Calculated volume per atom, density and formation energy for crystals of three elements

We ran AM05 calculations in ABINIT 10.8.3 for 10 crystals of three elements, and the table shows the resulting volume per atom, density and formation energy. Keep in mind that the mean atomic mass comes from the chemical formula, not from the calculations.

```
crystal      structure  volume per atom (Å³)  density (g/cm³)  formation energy (eV/atom)  mean atomic mass (u)
TaIrSn    half-Heusler                19.465             14.0                       -0.49                 164.0
Al3AsP2           Imm2                21.336              2.8                       -0.49                  36.3
HfSiC2             R3m                12.940              7.4                        0.01                  57.6
Zn2TeSe            R3m                25.395              5.5                       -0.51                  84.3
Mg2TeSe            R3m                29.990              3.5                       -0.98                  63.8
Al5As2P3         I-4m2                21.504              2.9                       -0.48                  37.8
TaIrGe    half-Heusler                17.607             14.0                       -0.57                 148.6
Ca2TeSe            R3m                39.044              3.0                       -1.52                  71.7
HfSiC2            P3m1                12.943              7.4                       -0.02                  57.6
TaIrSi    half-Heusler                17.019             13.1                       -0.71                 133.8
```

The formation energy spans from -1.52 eV/atom for Ca2TeSe up to 0.01 eV/atom for HfSiC2 (R3m). Looking at volume per atom and formation energy side by side, most crystals with a larger volume per atom show a lower formation energy. The trend does not hold for Al5As2P3 and TaIrSi. Al5As2P3 has a larger volume per atom than TaIrSi (21.504 Å³ and 17.019 Å³). Its formation energy of -0.48 eV/atom is still higher than the -0.71 eV/atom of TaIrSi. Take TaIrSi -0.71 eV/atom, TaIrGe -0.57 eV/atom, TaIrSn -0.49 eV/atom: a single element moves down its group from one entry to the next, and the formation energy goes up every time. If you split the table, the 3 crystals that contain selenium come to a mean formation energy of -1.00 eV/atom, compared with -0.39 eV/atom for the rest.